### Worked example: change in volume per atom and substitution energy of tantalum-doped crystals

We start from 9 tantalum-doped crystals. For each of them the table gives the change in volume per atom and substitution energy, calculated at the PET-OMAD-S level with UPET.

<table>
<tr><th>crystal</th><th>crystal structure</th><th>defect</th><th>change in volume (%)</th><th>substitution energy (eV)</th></tr>
<tr><td>YB2C2</td><td>P4/mbm</td><td>Ta-doped, cell of 40 atoms</td><td>-2.3</td><td>3.663</td></tr>
<tr><td>ZrTe</td><td>WC type</td><td>Ta-doped, cell of 36 atoms</td><td>-0.7</td><td>2.268</td></tr>
<tr><td>ZrAl3</td><td>I4/mmm</td><td>Ta-doped, cell of 32 atoms</td><td>-1.2</td><td>1.091</td></tr>
<tr><td>TiWSi4</td><td>F222</td><td>Ta-doped, cell of 36 atoms</td><td>0.4</td><td>0.541</td></tr>
<tr><td>HfTi3Be4Si4</td><td>P2/m</td><td>Ta-doped, cell of 24 atoms</td><td>0.3</td><td>0.528</td></tr>
<tr><td>Zr3NbC4</td><td>R-3m</td><td>Ta-doped, cell of 32 atoms</td><td>-1.0</td><td>0.260</td></tr>
<tr><td>V3Pt</td><td>Pm-3n</td><td>Ta-doped, cell of 32 atoms</td><td>1.2</td><td>0.210</td></tr>
<tr><td>NbMoN2</td><td>P-6m2</td><td>Ta-doped, cell of 32 atoms</td><td>0.0</td><td>-0.014</td></tr>
<tr><td>Li2PtOsO6</td><td>R-3</td><td>Ta-doped, cell of 40 atoms</td><td>1.1</td><td>-6.153</td></tr>
</table>

Compare the substitution energy with the change in volume per atom: where the first is higher, the second is usually smaller. A counterexample is found in Ta-doped TiWSi4 and Ta-doped Zr3NbC4: 0.541 eV against 0.260 eV in substitution energy, so Ta-doped TiWSi4 has the higher substitution energy, but 0.4 % against -1.0 % in change in volume per atom, so its change in volume per atom is larger. Split the table into the 3 crystals that contain zirconium and the rest. The mean change in volume per atom is -1.0 % in the first group and 0.1 % in the second. No crystal in the table exceeds Ta-doped V3Pt in change in volume per atom (1.2 %), and none falls below Ta-doped YB2C2 (-2.3 %). We treat the defects as neutral, and the defect energies are given for exchange of atoms with the pure elements.